Listed below are 19 crystals of space group P3m1 that contain tin with their mean nearest-neighbour distances, calculated in GPAW at the PBE level. Unlike the other columns, the mean atomic mass comes directly from the formula.

| crystal | mean nearest-neighbour distance (Å) | mean atomic mass (u) |
|---|---|---|
| SiSnPb4 | 2.85 | 162.60 |
| GeSnPb2 | 2.83 | 151.44 |
| InAuSn | 2.85 | 143.50 |
| InCuSnBi | 2.82 | 126.51 |
| InAgSn | 2.99 | 113.80 |
| CoCuSnBi | 2.59 | 112.54 |
| InCuSn | 2.72 | 99.03 |
| Zr2GeSn | 2.84 | 93.45 |
| Si2Ge3Sn7 | 2.63 | 92.09 |
| Sn3C | 2.38 | 92.04 |
| ZnInNiSn | 2.59 | 89.40 |
| SiSn2 | 2.66 | 88.50 |
| HfSiSnC | 2.28 | 84.32 |
| Ge4Sn3C | 2.42 | 82.33 |
| Ge7Sn | 2.52 | 78.39 |
| ZnSn2SeS2 | 2.56 | 74.32 |
| SiGe2Sn | 2.52 | 73.01 |
| SiGe4Sn | 2.49 | 72.89 |
| Si7SnC8 | 1.91 | 25.71 |

Of all entries, InAgSn has the largest mean nearest-neighbour distance (2.99 Å) and Si7SnC8 the smallest mean nearest-neighbour distance (1.91 Å). As a tendency, the crystals with the higher mean atomic masses also have the larger mean nearest-neighbour distances. The tendency does not hold for Sn3C compared with ZnSn2SeS2. Although the mean atomic mass of Sn3C is higher, at 92.04 u against 74.32 u, its mean nearest-neighbour distance of 2.38 Å is smaller than the 2.56 Å of ZnSn2SeS2.